### Record of formation energy and Poisson's ratio for crystals that contain germanium

This entry records the formation energy and Poisson's ratio of 11 crystals that contain germanium. The values came from PBEsol calculations run in the unnamed code. The calculations left open whether each of these crystals can be made. Some were only ever described on paper.

\begin{tabular}{lrrr}
\hline
crystal & structure & formation energy (eV/atom) & Poisson's ratio \\
\hline
CoGe2 & I4/mmm & 0.1082 & 0.3941 \\
Mn3Fe6SiGe2 & Immm & -0.2504 & 0.3667 \\
LaTaGe2O8 & I-4m2 & -2.3442 & 0.3384 \\
Ir3Ge & I4/mcm & -0.1087 & 0.3239 \\
NiPdSiGe & Pmc2\_1 & -0.5046 & 0.3040 \\
ZnGeN2 & R3m & -0.1186 & 0.2906 \\
WSiGe & Fdd2 & -0.0797 & 0.2896 \\
MnInGe & P4/nmm & 0.0077 & 0.2690 \\
Ge11Pb & P3m1 & 0.0946 & 0.2584 \\
ZrNiGe2 & P4/nmm & -0.6633 & 0.2553 \\
Si6GeSnO16 & C2 & -2.5054 & -0.1133 \\
\hline
\end{tabular}

Comparing the formation energy with the Poisson's ratio gave no clear pattern for this set.